Table of density and mean nearest-neighbour distance for crystals of space group C2/m

We calculated the density and mean nearest-neighbour distance of 15 crystals of space group C2/m with rev-vdW-DF2, using Quantum ESPRESSO, and list them in the following table. The mean atomic mass was obtained from the formula of each crystal, not calculated.

| crystal | mean atomic mass (u) | density (g/cm³) | mean nearest-neighbour distance (Å) |
|---|---|---|---|
| Sb2Te2Se3 | 105.09 | 5.4 | 2.757 |
| TiMoTe4 | 109.04 | 6.9 | 2.750 |
| ReMoTe4 | 132.09 | 8.5 | 2.712 |
| Si3PbC | 60.69 | 5.4 | 2.111 |
| PdGeS3 | 55.05 | 4.3 | 2.271 |
| PdH12N6O4 | 11.59 | 2.1 | 1.133 |
| ZrSeS | 67.42 | 4.7 | 2.598 |
| AlBN2 | 16.45 | 2.5 | 1.539 |
| WMoTe4 | 131.70 | 8.6 | 2.731 |
| SnH4N2F2 | 20.97 | 3.7 | 1.322 |
| CoBiS3 | 72.82 | 5.6 | 2.317 |
| CdSnI4 | 123.12 | 5.3 | 3.058 |
| AlBP2 | 24.93 | 2.8 | 2.004 |
| InCuI4 | 114.33 | 5.7 | 2.879 |
| CuBr2 | 74.45 | 5.0 | 2.422 |

The mean nearest-neighbour distance is largest for CdSnI4, at 3.058 Å, and smallest for PdH12N6O4, at 1.133 Å. Across the table, a higher mean atomic mass and a larger mean nearest-neighbour distance generally occur together. ReMoTe4 runs against this trend: its mean atomic mass is higher than that of Sb2Te2Se3 (132.09 u against 105.09 u), yet its mean nearest-neighbour distance is smaller (2.712 Å against 2.757 Å). WMoTe4 and InCuI4 likewise deviate from the trend. With 131.70 u, the mean atomic mass of WMoTe4 is higher than the 114.33 u of InCuI4, but the mean nearest-neighbour distance of WMoTe4 is smaller: 2.731 Å against 2.879 Å.